## Crystals that contain rubidium: formation energy and c-axis lattice thermal conductivity at 300 K

In the table, 8 crystals that contain rubidium are given with their formation energy and c-axis lattice thermal conductivity at 300 K, which were obtained from PBEsol calculations in VASP 6.6.1.

| crystal | structure | formation energy (eV/atom) | c-axis lattice thermal conductivity at 300 K (W/(m K)) |
|---|---|---|---|
| RbSnAs | P6_3mc | −0.3786 | 1.55 |
| RbBiSe2 | R-3m | −0.7779 | 1.28 |
| RbCaSb | P4/nmm | −0.8052 | 0.84 |
| RbCaAs | P4/nmm | −0.8478 | 0.85 |
| RbLiSe | P4/nmm | −1.2004 | 1.24 |
| RbLuSe2 | R-3m | −1.6838 | 1.98 |
| RbLuS2 | R-3m | −1.8543 | 2.86 |
| RbBe2BO3F2 | R32 | −2.8859 | 1.02 |

In this table, formation energy and c-axis lattice thermal conductivity at 300 K do not appear to be related in any clear way. The highest c-axis lattice thermal conductivity at 300 K in the table is found for RbLuS2 (2.86 W/(m K)), the lowest for RbCaSb (0.84 W/(m K)).